Calculated values of degree of spin polarisation near the Fermi level and Fermi velocity for 17 crystals that contain manganese follow. All runs used PBE in FLEUR.

| crystal | degree of spin polarisation (%) | mean Fermi velocity (×10⁵ m/s) |
|---|---|---|
| MnPtAs (half-Heusler) | 75.3 | 6.2 |
| MnCoNi (P3m1) | 4.8 | 1.9 |
| MnPd (P4/mmm) | 36.9 | 5.9 |
| MnCrAs2 (P-3m1) | 12.1 | 3.6 |
| MnFePt2 (I-4m2) | 53.7 | 3.3 |
| MnAl (P4/mmm) | 39.7 | 4.7 |
| MnAuSi (half-Heusler) | 93.7 | 9.5 |
| Mn2ZnAl (P4/mmm) | 49.8 | 3.7 |
| MnFe2Ge (Heusler) | 93.8 | 1.3 |
| MnCoPd2 (Pmmm) | 63.3 | 3.1 |
| MnSn (P4/mmm) | 26.9 | 5.0 |
| MnPd (NiAs type) | 47.1 | 4.9 |
| Mn2TeS (R-3m) | 20.2 | 4.1 |
| MnAlAu2 (Heusler) | 27.9 | 8.0 |
| MnAlGa2 (Heusler) | 40.2 | 6.4 |
| MnPd (CsCl type) | 39.4 | 6.2 |
| MnGaPtOs (F-43m) | 83.8 | 2.5 |

There is no evident relation between Fermi velocity and degree of spin polarisation near the Fermi level in these data. The degree of spin polarisation near the Fermi level is highest for MnFe2Ge (93.8 %) and lowest for MnCoNi (4.8 %). Mean degree of spin polarisation near the Fermi level: 70.9 % for the 3 crystals that contain platinum, 42.6 % for the rest.